# Surface energy, electron affinity and band gap of films that contain phosphorus

All values of surface energy, electron affinity and band gap in this table come from PBEsol calculations performed with Quantum ESPRESSO on 9 films that contain phosphorus.

| crystal | crystal structure | film | surface energy (J/m²) | electron affinity (eV) | band gap (eV) |
|---|---|---|---|---|---|
| Ga3SbP2(11-20) | P3m1 | 6.0 Å | 0.68 | 4.904 | 0.22 |
| Al2GaP2N(11-20) | P3m1 | 5.5 Å | 0.82 | 4.753 | 0.63 |
| ZnIn4P4S(11-20) | R3m | 6.2 Å | 0.67 | 4.639 | 0.62 |
| In5Sb3P2(100) | Imm2 | 6.6 Å | 0.52 | 4.555 | 0.28 |
| Al3GaSb3P(010) | Cm | 8.5 Å | 0.61 | 4.233 | 0.74 |
| Ga2In3AsP4(010) | Imm2 | 8.1 Å | 0.70 | 4.092 | 0.94 |
| Ga2InSbP2(11-20) | P3m1 | 8.1 Å | 0.41 | 4.059 | 0.82 |
| Al2InAsP2(100) | Imm2 | 4.0 Å | 0.67 | 3.760 | 1.93 |
| In5SbAs3P(11-20) | R3m | 4.3 Å | 0.42 | 3.647 | 1.45 |

At the upper end of the range of band gap lies Al2InAsP2(100) with 1.93 eV, and at the lower end Ga3SbP2(11-20) with 0.22 eV. Moving to entries with a larger band gap, one usually finds that the electron affinity is smaller. One deviation concerns Al2GaP2N(11-20) and In5Sb3P2(100), where the band gap is larger for Al2GaP2N(11-20) (0.63 eV, compared with 0.28 eV for In5Sb3P2(100)) but the electron affinity of Al2GaP2N(11-20) (4.753 eV) is larger than that of In5Sb3P2(100) (4.555 eV).